For 10 crystals that contain niobium, we collect here the Fermi velocity and density of states near the Fermi level as calculated with PBEsol using FLEUR. The crystal structures had been relaxed beforehand with PBE. Only the mean atomic mass is not computed here. It is fixed by the formula of each crystal.

```
crystal           mean Fermi velocity (×10⁵ m/s)  DOS within 0.2 eV of the Fermi level (states/eV per atom)  mean atomic mass (u)
NbP (rock salt)                              6.8                                                        0.7                    62
ZrHf2Nb (Pmm2)                               3.0                                                        1.2                   135
TiNbCu2 (Pmm2)                               3.8                                                        0.7                    67
Nb2SeS (P-6m2)                               4.5                                                        0.7                    74
NbAl (WC type)                               4.8                                                        0.7                    60
TaNb (CsCl type)                             5.3                                                        1.5                   137
NbCrC2 (P-6m2)                               3.0                                                        0.6                    42
NbS (NiAs type)                              2.9                                                        1.3                    62
NbSiC2 (R3m)                                 3.3                                                        0.5                    36
TaNbP2 (Imm2)                                3.6                                                        0.2                    84
```

Of all entries, NbP shows the highest Fermi velocity, 6.8 ×10⁵ m/s, and NbS the lowest, 2.9 ×10⁵ m/s. For these crystals, the Fermi velocity and the mean atomic mass appear to vary independently of each other.